**Table of Fermi velocity and mean nearest-neighbour distance for crystals that contain bismuth**

The table below lists the Fermi velocity and mean nearest-neighbour distance of 11 crystals that contain bismuth, all calculated with r2SCAN in VASP.

```
crystal,mean Fermi velocity (×10⁵ m/s),mean nearest-neighbour distance (Å)
Li2AgBi (Heusler),6.77,2.8990
InBBi2 (R3m),6.69,2.5509
MgPdBi (half-Heusler),8.71,2.7981
LiBi (R-3m),10.15,3.0563
RhBi (NiAs type),6.67,2.7781
TlBi2 (P6/mmm),10.63,3.3378
LiBi (CsCl type),14.98,3.1148
Zn3Bi (I4/mmm),13.73,3.0283
InIrBi (half-Heusler),7.03,2.8255
TiBi (NiAs type),2.33,2.8855
CuAu2Bi (Heusler),8.51,2.9353
```

As for the Fermi velocity, the two ends of the range are marked by LiBi (CsCl type) with 14.98 ×10⁵ m/s and by TiBi with 2.33 ×10⁵ m/s. There is a general tendency in the table for the mean nearest-neighbour distance to increase as the Fermi velocity increases. Not every pair follows the trend. Compare MgPdBi and Li2AgBi: the Fermi velocity is 8.71 ×10⁵ m/s for MgPdBi and 6.77 ×10⁵ m/s for Li2AgBi, while the mean nearest-neighbour distance is 2.7981 Å and 2.8990 Å, so here the mean nearest-neighbour distance is smaller for the crystal whose Fermi velocity is higher.